Calculations with PBE in VASP 6.6.1 gave the Fermi velocity, maximum zone-centre phonon frequency without LO shift, density and minimum optical phonon frequency of 6 crystals of space group P2/m shown in the table.

```
crystal  mean Fermi velocity (×10⁵ m/s)  max. phonon at Γ, no LO shift (cm⁻¹)  density (g/cm³)  min. optical phonon at Γ (cm⁻¹)
ScTaMo2                             4.1                                   265            9.914                              117
TiTaMo2                             3.9                                   264           10.608                              134
AlCu2Pt                             6.4                                   310           10.688                               64
Ta2VMn                              3.7                                   260           12.715                              112
TaW2Mo                              7.5                                   235           16.334                              142
AgW3                                3.7                                   201           16.645                               29
```

Density ranges from 9.914 g/cm³ for ScTaMo2 to 16.645 g/cm³ for AgW3. Crystals with a higher maximum zone-centre phonon frequency without LO shift tend to have a lower density. AlCu2Pt and ScTaMo2 do not follow this tendency. The maximum zone-centre phonon frequency without LO shift of AlCu2Pt is higher (310 cm⁻¹ vs. 265 cm⁻¹), yet its density is higher than that of ScTaMo2 (10.688 g/cm³ vs. 9.914 g/cm³).